Calculated volume per atom and net spin moment per atom outside the frozen 4f shells are given for 9 crystals of three elements. The calculations used PBE and were run in VASP. Unlike the other columns, the mean atomic mass is obtained from the formula and not computed.

\begin{tabular}{lrrrr}
\hline
crystal & structure & volume per atom (Å³) & net moment per atom, without frozen 4f (μB) & mean atomic mass (u) \\
\hline
Tb2Cr17B2 & C2/m & 13.1 & 0.00 & 58 \\
NdCrB4 & Pbam & 10.4 & 0.00 & 40 \\
Sm2Co7B3 & P6/mmm & 11.9 & 0.31 & 62 \\
Nd6Al7Ni16 & Fm-3m & 15.8 & 0.04 & 69 \\
Tb3Fe2Si3 & Cmcm & 18.5 & 0.00 & 84 \\
Dy8MnAl3 & P6\_3mc & 25.8 & 0.14 & 120 \\
NdFe2Hg4 & Pmn2\_1 & 21.6 & 0.36 & 151 \\
DyGa9Fe3 & C2/m & 15.4 & 0.28 & 74 \\
Er3V2C6 & P6\_3/m & 13.3 & 0.00 & 61 \\
\hline
\end{tabular}

Crystals with a higher mean atomic mass tend to have a larger volume per atom as well, though not in every case. The tendency does not hold for Sm2Co7B3 compared with Tb2Cr17B2. With a higher mean atomic mass (62 u, against 58 u for Tb2Cr17B2), Sm2Co7B3 has a smaller volume per atom, 11.9 Å³ against 13.1 Å³. The volume per atom ranges from 10.4 Å³ for NdCrB4 to 25.8 Å³ for Dy8MnAl3.